Films with (100) faces: surface energy and density of states near the Fermi level

The following table collects the surface energy and density of states near the Fermi level for 12 films with (100) faces. Every entry comes from a calculation with PBE in VASP.

\begin{tabular}{lrrrr}
\hline
crystal & crystal structure & film & surface energy (J/m²) & DOS within 0.2 eV of the Fermi level (states/eV per atom) \\
\hline
Nb3Co8(100) & C2/m & 4.0 Å & 2.5 & 1.338 \\
TiTaS2(100) & Imm2 & 6.6 Å & 1.5 & 1.054 \\
CrCoSi2(100) & P2\_1 & 4.6 Å & 2.4 & 0.916 \\
Mo2AsP(100) & Pmn2\_1 & 8.3 Å & 1.7 & 0.785 \\
Ti3MoN2(100) & Imm2 & 8.3 Å & 1.9 & 0.768 \\
NiSi(100) & Pnma & 5.2 Å & 2.1 & 0.724 \\
VWMoSi6(100) & Fmm2 & 9.1 Å & 2.2 & 0.687 \\
ZrGe(100) & Pnma & 10.6 Å & 2.0 & 0.585 \\
LiTiO2(100) & I4\_1/amd & 4.1 Å & 0.8 & 0.539 \\
NiPdRuSi6(100) & I4mm & 5.9 Å & 1.2 & 0.406 \\
Cu5Pd(100) & C2/m & 19.0 Å & 1.4 & 0.353 \\
ScCuP2(100) & P4/nmm & 3.6 Å & 1.1 & 0.287 \\
\hline
\end{tabular}

Reading down the density of states near the Fermi level column, Nb3Co8(100) has the highest value at 1.338 states/eV per atom, and ScCuP2(100) has the lowest at 0.287 states/eV per atom. Comparing the columns, crystals with a higher surface energy mostly have a higher density of states near the Fermi level as well. An exception appears with VWMoSi6(100) and TiTaS2(100). Although VWMoSi6(100) has the higher surface energy (2.2 J/m² against 1.5 J/m²), its density of states near the Fermi level of 0.687 states/eV per atom is lower than the 1.054 states/eV per atom of TiTaS2(100).